## Fermi velocity and density of states near the Fermi level computed for a set of crystals that contain tantalum

This table collects calculated Fermi velocity and density of states near the Fermi level for 9 crystals that contain tantalum, obtained with WC in Elk. The structures were not relaxed with the method used here but with PBEsol. The mean atomic mass follows from the chemical formula alone.

| crystal | mean Fermi velocity (×10⁵ m/s) | DOS within 0.2 eV of the Fermi level (states/eV per atom) | mean atomic mass (u) |
|---|---|---|---|
| Ta2CuRu (I4/mmm) | 4.762 | 0.71 | 132 |
| TaMo (R-3m) | 5.714 | 0.91 | 138 |
| TiTa (WC type) | 3.293 | 1.44 | 114 |
| Ta2C (CdI2 type) | 4.397 | 0.23 | 125 |
| TiTa (R-3m) | 4.162 | 1.51 | 114 |
| TaNbGe (P3m1) | 4.301 | 0.52 | 115 |
| TaCu (R-3m) | 5.397 | 0.76 | 122 |
| TaNb (CsCl type) | 5.702 | 1.41 | 137 |
| TaAlCoRh (P4mm) | 4.264 | 0.63 | 92 |

In general, the mean atomic mass is higher where the Fermi velocity is higher. TaAlCoRh has a higher Fermi velocity than TiTa (WC type), 4.264 ×10⁵ m/s against 3.293 ×10⁵ m/s. Its mean atomic mass is nevertheless lower, 92 u against 114 u. TaMo has the highest Fermi velocity in the set, 5.714 ×10⁵ m/s, while TiTa (WC type) has the lowest Fermi velocity, 3.293 ×10⁵ m/s.